Fermi velocity, density of states near the Fermi level and formation energy for crystals that contain copper

For 8 crystals that contain copper we ran PBEsol calculations in Quantum ESPRESSO 7.5. The table shows the resulting Fermi velocity, density of states near the Fermi level and formation energy. The mean atomic mass in the table is not a calculated result. It follows directly from the formula.

<table>
<tr><th>crystal</th><th>structure</th><th>mean atomic mass (u)</th><th>mean Fermi velocity (×10⁵ m/s)</th><th>DOS within 0.2 eV of the Fermi level (states/eV per atom)</th><th>formation energy (eV/atom)</th></tr>
<tr><td>CoCu</td><td>P4/nmm</td><td>61.2</td><td>3.1</td><td>0.940</td><td>0.1011</td></tr>
<tr><td>Ta2Cu</td><td>P4/mmm</td><td>141.8</td><td>4.7</td><td>0.595</td><td>0.6833</td></tr>
<tr><td>Cu2AuSn</td><td>P-6m2</td><td>110.7</td><td>9.5</td><td>0.416</td><td>0.0789</td></tr>
<tr><td>CuAg</td><td>CsCl type</td><td>85.7</td><td>12.6</td><td>0.285</td><td>0.1152</td></tr>
<tr><td>CuRh</td><td>Cmmm</td><td>83.2</td><td>3.5</td><td>1.273</td><td>0.1651</td></tr>
<tr><td>Cu3Ir</td><td>C2/m</td><td>95.7</td><td>3.8</td><td>0.679</td><td>0.1025</td></tr>
<tr><td>CuRu</td><td>WC type</td><td>82.3</td><td>3.7</td><td>1.206</td><td>0.3413</td></tr>
<tr><td>ScCu</td><td>Cmcm</td><td>54.3</td><td>2.6</td><td>0.821</td><td>-0.2483</td></tr>
</table>

- If you compare pairs of crystals, the one with the higher Fermi velocity mostly also has the higher mean atomic mass.
- Compare CuAg with Ta2Cu: CuAg has a higher Fermi velocity (12.6 ×10⁵ m/s versus 4.7 ×10⁵ m/s), and still its mean atomic mass of 85.7 u is lower than the 141.8 u of Ta2Cu.
- The highest Fermi velocity in the table belongs to CuAg (12.6 ×10⁵ m/s). The lowest Fermi velocity belongs to ScCu (2.6 ×10⁵ m/s).